This table covers 9 crystals that contain tin. The volume per atom, density of states near the Fermi level, formation energy and density shown for each were computed with r2SCAN, and the runs were done in GPAW.

| crystal | volume per atom (Å³) | DOS within 0.2 eV of the Fermi level (states/eV per atom) | formation energy (eV/atom) | density (g/cm³) |
|---|---|---|---|---|
| MnCo2Sn (Heusler) | 13.22 | 0.429 | −0.15 | 9.151 |
| GeSn3Pb4 (P-43m) | 36.64 | 0.157 | 0.14 | 7.125 |
| Ag2AuSn (P3m1) | 19.61 | 0.301 | 0.11 | 11.250 |
| Ge4SnC (I-4m2) | 20.59 | 0.157 | 0.51 | 5.661 |
| Ge9Sn (Imm2) | 23.97 | 0.009 | 0.02 | 5.351 |
| CuAg2Sn (Pmn2_1) | 17.34 | 0.260 | 0.08 | 9.530 |
| SnS (P4_2/mmc) | 26.19 | 0.500 | −0.15 | 4.779 |
| Pd3Pt2Ge2Sn3 (P3m1) | 20.11 | 0.465 | −0.19 | 9.996 |
| Cu2SnBi (P-6m2) | 20.10 | 0.377 | 0.08 | 9.394 |

As a rule, the formation energy is lower where the density of states near the Fermi level is higher, with some exceptions. The trend does not hold for Ag2AuSn and Ge9Sn. With 0.301 states/eV per atom against 0.009 states/eV per atom, Ag2AuSn has the higher density of states near the Fermi level, and still its formation energy, at 0.11 eV/atom, is higher than that of Ge9Sn, at 0.02 eV/atom. The mean density of states near the Fermi level is 0.197 states/eV per atom for the 4 crystals that contain germanium and 0.373 states/eV per atom for all others. In this table, SnS has the highest density of states near the Fermi level, at 0.500 states/eV per atom, and Ge9Sn the lowest, at 0.009 states/eV per atom.